This entry collects 9 crystals that contain arsenic. For each one I list the volume per atom and density, calculated in VASP 6.6.1 at the PBE+rVV10L level.

| crystal | volume per atom (Å³) | density (g/cm³) |
|---|---|---|
| InAs (rock salt) | 23.41 | 6.731 |
| InAs (Immm) | 23.41 | 6.729 |
| BaAgAs (P6_3/mmc) | 27.66 | 6.407 |
| NiAgAsCl (R3m) | 18.18 | 6.323 |
| In3Sb2As (Imm2) | 33.49 | 5.477 |
| ZnGeAs2 (I-42d) | 23.18 | 5.155 |
| AlInSbAs (P3m1) | 29.45 | 4.771 |
| Al2Ga3As5 (R3m) | 23.41 | 4.524 |
| Al5Ga2InSb2As6 (Pm) | 25.55 | 4.396 |

I get the lowest density for Al5Ga2InSb2As6 (4.396 g/cm³) and the highest density for InAs (rock salt) (6.731 g/cm³). Sorting by the density does not bring the volume per atom into any recognisable order. I use the relation density = mean atomic mass / volume per atom. Taking u and Å³, the factor 1.6605 converts the result to g/cm³. BaAgAs and NiAgAsCl have nearly the same density (6.407 g/cm³ and 6.323 g/cm³), but clearly different volumes per atom (27.66 Å³ and 18.18 Å³). Averaged over the 3 crystals that contain aluminium, the density is 4.564 g/cm³. For the rest it is 6.137 g/cm³.